## Films with (001) faces that contain tungsten: surface energy, mean nearest-neighbour distance and work function

For 7 films with (001) faces that contain tungsten I have computed the surface energy, mean nearest-neighbour distance and work function with PBEsol, using VASP. The results are collected in the table below.

```
crystal         crystal structure    film  surface energy (J/m²)  mean nearest-neighbour distance (Å)  work function (eV)
TaW2(001)                    Fmmm   6.7 Å                    3.6                                 2.74               4.940
Al12W(001)                   Im-3   7.5 Å                    1.3                                 2.67               4.105
ReW2(001)                    Fmmm  19.9 Å                    3.6                                 2.67               5.037
TiAlW(001)                   Fmm2  20.9 Å                    2.3                                 2.66               4.527
W3Si4Ge2(001)                C2/m  18.0 Å                    2.9                                 2.57               4.156
W3Mo2Si10(001)               Fmmm  11.3 Å                    2.4                                 2.54               4.285
WSi2(001)                  I4/mmm   3.9 Å                    2.7                                 2.52               4.523
```

The work function ranges from 4.105 eV for Al12W(001) to 5.037 eV for ReW2(001). I find that work function and surface energy tend to rise together: where the work function is larger, the surface energy is usually higher as well.

I note an exception in TiAlW(001) and W3Si4Ge2(001). Although TiAlW(001) has a larger work function (4.527 eV) than W3Si4Ge2(001) (4.156 eV), its surface energy of 2.3 J/m² is lower than the 2.9 J/m² found for W3Si4Ge2(001). Among the crystals that contain silicon, of which there are 3, the work function averages 4.321 eV, while among the rest it averages 4.652 eV.